# Summary of ionisation energy, minimum direct gap and electron affinity for films that contain copper

For 6 films that contain copper, the ionisation energy, minimum direct gap and electron affinity were calculated with PBE, using GPAW with local orbitals, and are summarised in the table. The crystal structures had been relaxed beforehand with PBEsol.

| crystal | crystal structure | film | ionisation energy (eV) | minimum direct gap (eV) | electron affinity (eV) |
|---|---|---|---|---|---|
| Cu2BrCl(010) | Pmc2_1 | 19.9 Å | 4.4 | 0.6 | 3.728 |
| Cu2GeSe3(100) | Imm2 | 4.0 Å | 4.4 | 0.6 | 3.802 |
| CuInS2(110) | I-42d | 5.8 Å | 5.0 | 1.0 | 4.043 |
| GaCuSeS(010) | Cc | 7.7 Å | 5.0 | 1.3 | 3.702 |
| InCuSe2(110) | I-42d | 10.2 Å | 4.8 | 0.6 | 4.175 |
| GaCuSe2(110) | I-42d | 17.7 Å | 4.8 | 0.7 | 4.043 |

A higher ionisation energy mostly goes with a larger minimum direct gap.